### Worked example: maximum gap near the Fermi level and maximum atomic spin moment for point defects in crystals that contain oxygen

Below are 18 point defects in crystals that contain oxygen. Their maximum gap near the Fermi level and maximum atomic spin moment were computed at the PBEsol level with SIESTA 5.4.2. Before these calculations, all structures had been relaxed with HSE06.

| crystal | crystal structure | defect | max. gap near the Fermi level (eV) | max. spin moment of an atom (μB) |
|---|---|---|---|---|
| LiLa2FeO6 | R-3 | 16.7% S | 0.460 | 2.433 |
| Ta2O5 | Pmmn | 25% Cr | 0.589 | 0.966 |
| ZrO2 | P2_1/c | Mg-doped, cell of 24 atoms | 3.272 | 0.684 |
| MgTa2O6 | P4_2/mnm | P-doped, cell of 36 atoms | 0.672 | 0.670 |
| Na3InP2O8 | C2/m | Sn-doped, cell of 56 atoms | 2.650 | 0.649 |
| La2MgHfO6 | P2_1/c | 8.33% N | 3.148 | 0.648 |
| MgMoO4 | C2/m | P-doped, cell of 48 atoms | 1.752 | 0.609 |
| NbAlO4 | C2/m | Sn-doped, cell of 36 atoms | 3.394 | 0.560 |
| BaLa2PdO5 | P4/mbm | P-doped, cell of 36 atoms | 1.276 | 0.524 |
| NbGaO4 | C2/m | 25% Zn | 3.252 | 0.499 |
| Ca2PtO4 | Pbam | N-doped, cell of 28 atoms | 0.305 | 0.484 |
| SrLu2O4 | Cmcm | In-doped, cell of 28 atoms | 1.365 | 0.409 |
| CaTa4O11 | P6_322 | Zr-doped, cell of 32 atoms | 2.869 | 0.408 |
| Li2O | Pnma | Cd-doped, cell of 48 atoms | 2.933 | 0.275 |
| AlWO4 | C2/m | Br-doped, cell of 36 atoms | 0.697 | 0.268 |
| Si2N2O | Cmc2_1 | H-doped, cell of 60 atoms | 2.928 | 0.221 |
| LiNbO3 | R3c | Se-doped, cell of 40 atoms | 2.045 | 0.206 |
| HfO2 | P4_2/nmc | Bi-doped, cell of 48 atoms | 3.153 | 0.175 |

Look at the column for the maximum gap near the Fermi level. Its largest entry, 3.394 eV, is that of Sn-doped NbAlO4. Its smallest entry, 0.305 eV, is that of N-doped Ca2PtO4. Plotting the maximum atomic spin moment against the maximum gap near the Fermi level would give a scattered picture. In this table the two show no clear connection. Consider only the 3 crystals that contain niobium. Their mean maximum gap near the Fermi level comes to 2.897 eV. The remaining crystals give a mean of 1.871 eV.